# Density, mean nearest-neighbour distance and density of states near the Fermi level of crystals that contain boron

For 7 crystals that contain boron, the table gives the density, mean nearest-neighbour distance and density of states near the Fermi level as calculated with BLYP in SIESTA. The mean atomic mass is not a result of the calculations. It follows directly from the formula.

| crystal | structure | mean atomic mass (u) | density (g/cm³) | mean nearest-neighbour distance (Å) | DOS within 0.2 eV of the Fermi level (states/eV per atom) |
|---|---|---|---|---|---|
| Hf4BC3 | Pm-3m | 95.10 | 11.83 | 2.3725 | 0.28 |
| HfB2 | P6/mmm | 66.70 | 10.74 | 2.0709 | 0.10 |
| ZrB2 | P6/mmm | 37.61 | 5.85 | 2.0923 | 0.11 |
| Sc3PbB | Pm-3m | 70.58 | 5.50 | 2.5670 | 0.27 |
| VB2 | P6/mmm | 24.19 | 4.88 | 1.9454 | 0.46 |
| TiB2 | P6/mmm | 23.16 | 4.33 | 1.9814 | 0.15 |
| Sc3InB | Pm-3m | 52.10 | 4.06 | 2.5666 | 0.97 |

On the whole, the mean atomic mass is higher where the mean nearest-neighbour distance is larger. Against this tendency, ZrB2 has a larger mean nearest-neighbour distance than HfB2 (2.0923 Å against 2.0709 Å) and still a lower mean atomic mass (37.61 u against 66.70 u). The series TiB2 1.9814 Å, ZrB2 2.0923 Å, HfB2 2.0709 Å replaces one element by the next in its group, yet the mean nearest-neighbour distance rises at some steps and falls at others.

Compared with measurement, BLYP usually gives slightly larger volumes and therefore slightly lower densities.